For 16 films that contain sodium, the band gap and ionisation energy were calculated with PBE0@PBE using GPAW 26.7.0 and are given below. The structures used here were obtained from an earlier relaxation with PBE.

\begin{tabular}{lrrrr}
\hline
crystal & crystal structure & film & band gap (eV) & ionisation energy (eV) \\
\hline
NaYF4(11-20) & R-3m & 3.9 Å & 9.41 & 10.51 \\
NaHClF(11-20) & R3m & 6.1 Å & 6.88 & 8.28 \\
NaSbO3(10-11) & R-3 & 18.0 Å & 4.18 & 8.09 \\
NaBiF4(11-20) & R-3m & 6.2 Å & 5.98 & 8.01 \\
NaAuO2(100) & C2/m & 6.0 Å & 3.61 & 7.37 \\
Na2HgO2(110) & I4/mmm & 9.8 Å & 4.19 & 6.52 \\
Na3PSe4(100) & P-42\_1c & 11.1 Å & 3.17 & 6.44 \\
NaYS2(11-20) & R-3m & 8.0 Å & 4.35 & 6.12 \\
CsNa2BO3(100) & – & 9 Å, O at the surface & 4.07 & 5.74 \\
Na2Bi2TeS3(010) & Cm & 8.3 Å & 2.94 & 5.63 \\
NaGaSe2(101) & I4/mcm & 4.9 Å & 3.44 & 5.41 \\
NaH(110) & rock salt & 3.4 Å & 4.51 & 5.39 \\
NaBiSeS(100) & Pmn2\_1 & 4.2 Å & 2.74 & 5.21 \\
Na2Te(010) & Pnma & 9.6 Å & 3.02 & 5.12 \\
Cs3Na6B3S2O7(100) & – & 9 Å, S at the surface & 3.62 & 4.77 \\
KNaTe(001) & Pnma & 9.4 Å & 3.17 & 4.41 \\
\hline
\end{tabular}

At the extremes of ionisation energy lie NaYF4(11-20), with 10.51 eV, and KNaTe(001), with 4.41 eV. In most cases, the band gap is larger where the ionisation energy is higher. NaAuO2(100) departs from this trend: its ionisation energy of 7.37 eV exceeds the 5.39 eV of NaH(110), yet its band gap of 3.61 eV is smaller than the 4.51 eV of NaH(110). A mean ionisation energy of 8.93 eV is found for the 3 crystals that contain fluorine, against 5.86 eV for all others.